Using SIESTA 5.4.2, the electron affinity and ionisation energy of the 10 films with (010) faces collected in this table were computed with PBEsol. For every crystal, the structure entering these calculations had first been relaxed with r2SCAN.

<table>
<tr><th>crystal</th><th>crystal structure</th><th>film</th><th>electron affinity (eV)</th><th>ionisation energy (eV)</th></tr>
<tr><td>SrSnS2(010)</td><td>P2_1/c</td><td>11.7 Å</td><td>2.222</td><td>3.84</td></tr>
<tr><td>Zn2CdHg2Te5(010)</td><td>Imm2</td><td>4.5 Å</td><td>3.210</td><td>5.12</td></tr>
<tr><td>ScInN2(010)</td><td>Pmc2_1</td><td>18.3 Å</td><td>3.914</td><td>5.15</td></tr>
<tr><td>Zn5TeSeS3(010)</td><td>Imm2</td><td>7.9 Å</td><td>3.489</td><td>5.24</td></tr>
<tr><td>AlGaIn2P4(010)</td><td>Cm</td><td>8.0 Å</td><td>4.005</td><td>5.34</td></tr>
<tr><td>BaNiF4(010)</td><td>Cmc2_1</td><td>14.4 Å</td><td>5.000</td><td>5.55</td></tr>
<tr><td>Lu2Se3(010)</td><td>Immm</td><td>5.5 Å</td><td>3.800</td><td>5.66</td></tr>
<tr><td>Nb2O5(010)</td><td>Pmmn</td><td>19.3 Å</td><td>4.615</td><td>5.73</td></tr>
<tr><td>TaVO5(010)</td><td>P2_1/m</td><td>3.7 Å</td><td>4.846</td><td>6.66</td></tr>
<tr><td>HfMoO5(010)</td><td>Cm</td><td>7.7 Å</td><td>4.733</td><td>6.79</td></tr>
</table>

Crystals with a larger electron affinity tend to have a higher ionisation energy as well. This does not hold for AlGaIn2P4(010) compared with Lu2Se3(010). With a larger electron affinity, 4.005 eV versus 3.800 eV, AlGaIn2P4(010) nonetheless has a lower ionisation energy, 5.34 eV versus 5.66 eV. Likewise, BaNiF4(010) shows the larger electron affinity when compared with Nb2O5(010) (5.000 eV and 4.615 eV, respectively), but its ionisation energy is lower (5.55 eV against 5.73 eV).